I used the unnamed code with PBEsol to calculate the outward shift of the neighbours and defect formation energy for 14 point defects in crystals that contain selenium. The table gives the values I obtained.

```
crystal,crystal structure,defect,mean outward shift of neighbours (Å),defect formation energy (eV)
ZnIn2Se4,I-4,"Zn vacancy, −1% biaxial strain in the (001) plane, cell of 34 atoms",-0.246,3.2
Cd2SeS,P4/mmm,"S-on-Se antisite, cell of 32 atoms",-0.055,-0.2
MgMnCr4Se8,F-43m,"Cr vacancy, cell of 27 atoms",0.074,2.3
ZnH4SeN2,P2_1,"N-on-Se antisite, cell of 32 atoms",-0.110,3.5
GeSnBi4Te4Se4,–,"Sn-on-Bi antisite (site 2 of 4), sheet, cell of 28 atoms",-0.007,-0.1
Nb4VSe8,P6_3/mmc,"V-on-Nb antisite (site 2 of 2), cell of 26 atoms",-0.069,0.7
Zn3Hg2Se5,Imm2,"Zn-on-Hg antisite, cell of 30 atoms",-0.167,-0.9
Pb8Te4Se3S,C2/m,"Te vacancy (site 1 of 2), cell of 31 atoms",-0.122,2.1
Pb4TeSe3,Pm-3m,"Te vacancy, cell of 31 atoms",-0.162,1.6
CdCu2SnSe4,I-42m,"Se vacancy, cell of 31 atoms",0.427,1.6
Zn2Hg3Te4Se,R3m,"Se-on-Hg antisite (site 2 of 3), cell of 30 atoms",0.009,1.5
Li2In2SeS3,C2,"Se-on-S antisite (site 2 of 2), cell of 48 atoms",0.094,0.2
ZrPtSn2Se4S4,–,"Sn-on-Se antisite (next to 1 Pt and 2 Sn), sheet, cell of 36 atoms",-0.008,0.9
Hf3SnSe2S6,–,"Se-on-S antisite (next to 2 Hf and 1 Sn), sheet, cell of 36 atoms",0.016,0.3
```

I also checked whether the defect formation energy depends on the outward shift of the neighbours, but the values in the table show no clear link. The defect energies are for neutral defects, with atoms taken from or added to the pure elements.